Crystals that contain phosphorus: band gaps

SCAN calculations in GPAW 26.7.0 supplied the band gaps of the 7 crystals that contain phosphorus in the following table. Geometries were taken from a prior relaxation with PBE+D3(BJ). The mean atomic mass is fixed by the composition and is not an outcome of the calculations.

```
crystal         mean atomic mass (u)  band gap (eV)
AlBPN (P-6m2)                  20.69            0.8
GaBPN (P-6m2)                  31.38            0.9
CuSbPCl (P3m1)                 62.93            0.6
CuSbPBr (P3m1)                 74.05            0.2
WPCl (P-6m2)                   83.42            0.0
CuSbPI (P3m1)                  85.80            0.0
WPI (P-6m2)                   113.90            0.0
```

Sorting the table by mean atomic mass shows the band gap decreasing for the most part. An exception is GaBPN: its mean atomic mass is higher than that of AlBPN (31.38 u against 20.69 u), yet its band gap is larger (0.9 eV against 0.8 eV). Each step down the group gives a lower value of band gap: CuSbPCl 0.6 eV, CuSbPBr 0.2 eV, CuSbPI 0.0 eV.